This table lists the effective hole mass, effective electron mass and mean nearest-neighbour distance of 9 sheets that contain antimony. All values were calculated with rev-vdW-DF2 in VASP 6.6.1.

| crystal | form | hole mass (mₑ) | electron mass (mₑ) | mean nearest-neighbour distance (Å) |
|---|---|---|---|---|
| SnBiSbTe4 | single layer | 0.2 | 0.10 | 3.089 |
| BiSb3Te5Se | 2 layers | 0.2 | 0.09 | 2.977 |
| Sb4Te4SeS | single layer | 0.4 | 0.11 | 2.910 |
| GeSnSb4Te8 | single layer | 0.4 | 0.10 | 3.018 |
| Ge2Sb4Te5Se3 | single layer | 0.4 | 0.11 | 2.904 |
| BiSbTe2Se | 3 layers | 0.4 | 0.09 | 3.034 |
| Bi2Sb2Te5S | single layer | 0.4 | 0.10 | 2.989 |
| GaSb3Te2SeS3 | single layer | 0.6 | 0.21 | 2.670 |
| LiSbO2 | 3 layers | 0.7 | 0.37 | 1.994 |

The mean nearest-neighbour distance spans a range from 1.994 Å for LiSbO2 to 3.089 Å for SnBiSbTe4. Compare the effective electron mass with the mean nearest-neighbour distance. On the whole, a larger effective electron mass comes with a smaller mean nearest-neighbour distance. Take SnBiSbTe4 and BiSb3Te5Se. The effective electron mass of SnBiSbTe4 is larger, 0.10 mₑ against 0.09 mₑ. But its mean nearest-neighbour distance is larger, 3.089 Å against 2.977 Å.